# Computed lattice parameter b, lattice parameter a and degree of spin polarisation near the Fermi level of crystals of space group Pmmm

The table below lists 15 crystals of space group Pmmm with their lattice parameter b, lattice parameter a and degree of spin polarisation near the Fermi level. All of these values come from LDA calculations run in VASP 6.6.1.

| crystal | b (Å) | a (Å) | degree of spin polarisation (%) |
|---|---|---|---|
| Mn2FeCo | 3.8951 | 2.6920 | 16.2 |
| Fe2Ni2Pd3Rh | 3.7496 | 3.5723 | 36.4 |
| Fe2Ni2Pd3Ir | 3.7667 | 3.5678 | 27.2 |
| Co4Ni3Cu | 3.5117 | 3.4000 | 70.4 |
| MnFeCo3Pt3 | 3.6364 | 3.6171 | 18.4 |
| MnFeCo3Pd3 | 3.6419 | 3.6120 | 0.4 |
| MnFe2Ni2Pd3 | 3.6968 | 3.5826 | 1.4 |
| MnFeCo3Ni3 | 3.4702 | 3.3974 | 21.5 |
| CrFeNi4Pt2 | 3.6018 | 3.5742 | 1.8 |
| Mn2NiAuO4 | 4.1642 | 2.9160 | 18.8 |
| FeNi4PdPt2 | 3.6761 | 3.5597 | 32.6 |
| TaAlCoRu | 4.1487 | 3.0530 | 14.3 |
| CoNi4Pt2Ru | 3.6469 | 3.5339 | 27.2 |
| Fe2PdPt | 3.6882 | 2.6460 | 30.1 |
| TiFeNi4Pt2 | 3.6432 | 3.5991 | 31.7 |

The degree of spin polarisation near the Fermi level spans from 0.4 % for MnFeCo3Pd3 up to 70.4 % for Co4Ni3Cu. Knowing the lattice parameter a of a crystal here doesn't let you guess its degree of spin polarisation near the Fermi level. There is no clear pattern between them. Going down a group doesn't give a clean trend this time: MnFeCo3Ni3 21.5 %, MnFeCo3Pd3 0.4 %, MnFeCo3Pt3 18.4 %. The degree of spin polarisation near the Fermi level goes up at some steps and down at others. Group the crystals into those that contain manganese, 6 of them, and the others. The mean degree of spin polarisation near the Fermi level is 12.8 % for the first group and 30.2 % for the second. Calculations like these do not tell us whether all of these crystals can be made, and some exist only on paper.